Computed Fermi velocity, maximum atomic spin moment and density of states near the Fermi level of crystals of space group Fm-3m

GPAW calculations with PBEsol give the Fermi velocity, maximum atomic spin moment and density of states near the Fermi level of the 10 crystals of space group Fm-3m listed here.

\begin{tabular}{lrrr}
\hline
crystal & mean Fermi velocity (×10⁵ m/s) & max. spin moment of an atom (μB) & DOS within 0.2 eV of the Fermi level (states/eV per atom) \\
\hline
TaFe3 & 3.3 & 2.5 & 0.470 \\
Fe3Sn & 3.4 & 2.5 & 0.843 \\
Fe3Pb & 3.3 & 2.6 & 0.858 \\
GaRu3 & 2.3 & 0.9 & 0.895 \\
Fe3Pd & 2.5 & 2.8 & 0.971 \\
CoW3 & 2.5 & 1.1 & 1.109 \\
Ag3Mo & 1.7 & 0.5 & 1.142 \\
Ti3Ga & 2.1 & 0.7 & 1.232 \\
CoCu3 & 1.6 & 1.3 & 1.447 \\
Ti3Ta & 2.6 & 0.0 & 2.117 \\
\hline
\end{tabular}

The density of states near the Fermi level is highest for Ti3Ta, at 2.117 states/eV per atom, and lowest for TaFe3, at 0.470 states/eV per atom. Where the Fermi velocity is higher, the density of states near the Fermi level is usually lower.

The trend does not hold for Ti3Ta and GaRu3: with a higher Fermi velocity (2.6 ×10⁵ m/s against 2.3 ×10⁵ m/s), Ti3Ta has a higher density of states near the Fermi level (2.117 states/eV per atom against 0.895 states/eV per atom). Averaged over the 4 crystals that contain iron, the density of states near the Fermi level is 0.785 states/eV per atom. The remaining crystals average 1.324 states/eV per atom.